# Table of density of states near the Fermi level and density for crystals of two elements

The table lists density of states near the Fermi level and density for 6 crystals of two elements. All values were calculated at the AM05+SOC level with VASP.

| crystal | structure | DOS within 0.2 eV of the Fermi level (states/eV per atom) | density (g/cm³) |
|---|---|---|---|
| Ta3Mo | Fm-3m | 1.1 | 15.726 |
| AlIr | CsCl type | 0.3 | 13.653 |
| TaP | rock salt | 0.7 | 11.224 |
| NaAu | Fd-3m | 0.3 | 9.433 |
| RuSi | CsCl type | 0.1 | 8.743 |
| NaIn | Fd-3m | 0.2 | 4.623 |

A higher density mostly goes with a higher density of states near the Fermi level. The tendency does not hold for AlIr compared with TaP. Although AlIr has the higher density (13.653 g/cm³, against 11.224 g/cm³ for TaP), its density of states near the Fermi level of 0.3 states/eV per atom is lower than the 0.7 states/eV per atom of TaP. Density of states near the Fermi level: maximum 1.1 states/eV per atom for Ta3Mo, minimum 0.1 states/eV per atom for RuSi.